### Table of mean nearest-neighbour distance and minimum optical phonon frequency for crystals that contain lanthanum

Below are 11 crystals that contain lanthanum. The mean nearest-neighbour distance and minimum optical phonon frequency in the table come from SevenNet-0 calculations run in SevenNet. The mean atomic mass follows from the formula alone and was not computed.

| crystal | mean nearest-neighbour distance (Å) | min. optical phonon at Γ (cm⁻¹) | mean atomic mass (u) |
|---|---|---|---|
| LaScAl2O6 (R32) | 1.9758 | −207.67 | 33.38 |
| LiLaTi2O6 (Amm2) | 1.9634 | −200.43 | 33.76 |
| SrLiLaHf3O9 (P3m1) | 2.1177 | −163.47 | 60.86 |
| LaLuAl2O6 (I-42m) | 2.0029 | −138.32 | 46.38 |
| LaSc2TiO6 (P-3m1) | 2.1053 | −135.14 | 37.27 |
| SrLiLaNb3O9 (P3m1) | 2.1402 | −133.54 | 43.75 |
| LaAl2BiO6 (R32) | 2.0257 | −104.67 | 49.78 |
| LaAl2Bi5O12 (Cm) | 2.0314 | −100.54 | 71.49 |
| LaGaCd (P-6m2) | 2.9779 | 33.64 | 107.01 |
| LiLa3In4 (I4mm) | 3.1983 | 34.37 | 110.37 |
| La3Si2N3O4 (I-4m2) | 2.1063 | 90.96 | 48.24 |

There is a tendency for the mean atomic mass to be higher where the minimum optical phonon frequency is higher. An exception to this is SrLiLaNb3O9 compared with SrLiLaHf3O9. Its minimum optical phonon frequency is higher (−133.54 cm⁻¹ against −163.47 cm⁻¹), and still its mean atomic mass (43.75 u) is lower than that of SrLiLaHf3O9 (60.86 u). La3Si2N3O4 has the highest minimum optical phonon frequency in the table at 90.96 cm⁻¹, and LaScAl2O6 the lowest minimum optical phonon frequency at −207.67 cm⁻¹. The table lists imaginary phonon frequencies as negative numbers. If one appears, the structure in this form is not stable.